**Crystals of three elements and their calculated volume per atom and Fermi velocity**

The table below lists the volume per atom and Fermi velocity of 14 crystals of three elements, all calculated with PBEsol in SIESTA 5.4.2.

```
crystal            volume per atom (Å³)  mean Fermi velocity (×10⁵ m/s)
LiRh2Sn (Heusler)                  14.6                           7.059
TaWN (P3m1)                        12.6                           6.334
Hf2PC (R-3m)                       14.8                           7.064
Al2CuRu (P4/mmm)                   13.1                           6.543
Ga2SbP (R-3m)                      20.1                           9.586
Cu2AgSn (F-43m)                    15.5                          12.519
TaSiGe2 (P-4m2)                    23.3                           3.380
NiCu2Sn (Heusler)                  13.3                           7.493
LiAlAg2 (Heusler)                  15.4                          12.188
Lu2MgTa (Heusler)                  22.1                           1.935
CuSbTe2 (R-3m)                     25.3                           8.168
ZnCuS2 (P3m1)                      18.4                           3.935
Nb2SiN (P4/mmm)                    13.7                           5.609
HfAlPd2 (Heusler)                  16.0                           4.693
```

Of the crystals listed, CuSbTe2 has the largest volume per atom, 25.3 Å³, and TaWN the smallest, 12.6 Å³. Knowing the volume per atom of a crystal in this table tells us little about its Fermi velocity.